For 13 crystals of space group C2/m I calculated the transverse speed of sound, Poisson's ratio and Young's modulus with PET-MAD-S 1.6+D3(BJ), running the calculations in UPET. The results are in the table that follows.

| crystal | transverse speed of sound (km/s) | Poisson's ratio | Young's modulus (GPa) |
|---|---|---|---|
| ZrHfMo4O16 | 2.4 | 0.15 | 64.2 |
| Y2Sc5N7 | 5.6 | 0.17 | 353.5 |
| Sc2Al2GaN5 | 5.9 | 0.20 | 412.2 |
| Sc4GaN5 | 5.5 | 0.21 | 360.1 |
| Y2Sc2InN5 | 4.5 | 0.21 | 289.4 |
| Sc5In2N7 | 4.9 | 0.22 | 333.5 |
| ScInN2 | 4.4 | 0.24 | 310.5 |
| ZrHfSn2S8 | 2.5 | 0.24 | 69.3 |
| Sb4Te5Se | 1.7 | 0.25 | 44.0 |
| RbK5F6 | 2.7 | 0.26 | 51.4 |
| CaNb2O6 | 3.3 | 0.29 | 125.3 |
| Rb5KF6 | 2.0 | 0.30 | 39.7 |
| Rb4PdPtC4 | 1.9 | 0.32 | 44.3 |

- The highest Poisson's ratio in the table belongs to Rb4PdPtC4, at 0.32, and the lowest to ZrHfMo4O16, at 0.15.
- On the whole, the Young's modulus is lower where the Poisson's ratio is higher, though not in every case.
- Sc5In2N7 and ZrHfMo4O16 go against this: with 0.22 against 0.15, Sc5In2N7 has the higher Poisson's ratio, while its Young's modulus (333.5 GPa) is higher than that of ZrHfMo4O16 (64.2 GPa).